### Calculated Young's modulus, density and transverse speed of sound across crystals of space group P1

We calculated the Young's modulus, density and transverse speed of sound of 12 crystals of space group P1. The method was PET-MAD-S 1.6+D3(BJ), and the program was UPET. The results fill the table below. The mean atomic mass is simply worked out from the chemical formula, not from the calculations.

```
crystal        mean atomic mass (u)  Young's modulus (GPa)  density (g/cm³)  transverse speed of sound (km/s)
ScAl3B2N6                     19.30                 337.17            3.536                              6.14
Al10GaBN12                    21.60                 329.16            3.596                              6.08
Al4GaInN6                     31.38                 281.89            4.640                              4.91
V4AlGaBi2O16                  40.60                 112.54            5.966                              2.70
Zr2Zn4SiGeN8                  41.05                 186.14            5.685                              3.53
Rb4B4Se5S7                    50.22                  26.50            3.488                              1.71
AlGa3In2AsP5                  57.97                 103.39            4.362                              3.06
Al4Cu4Te3SeS4                 59.51                  78.19            4.599                              2.54
AlGa3In2As3P3                 65.29                  97.89            4.736                              2.86
GeSnTeS3                      69.19                  32.23            4.124                              1.76
AlGa3In2As5P                  72.61                  91.94            5.076                              2.68
Zn2Cd4Te5S                   104.20                  45.09            5.697                              1.72
```

In most cases, the crystal with the higher transverse speed of sound also has the higher Young's modulus. The tendency does not hold for AlGa3In2AsP5 and V4AlGaBi2O16. With 3.06 km/s against 2.70 km/s, AlGa3In2AsP5 has the higher transverse speed of sound, but with 103.39 GPa against 112.54 GPa, its Young's modulus is lower.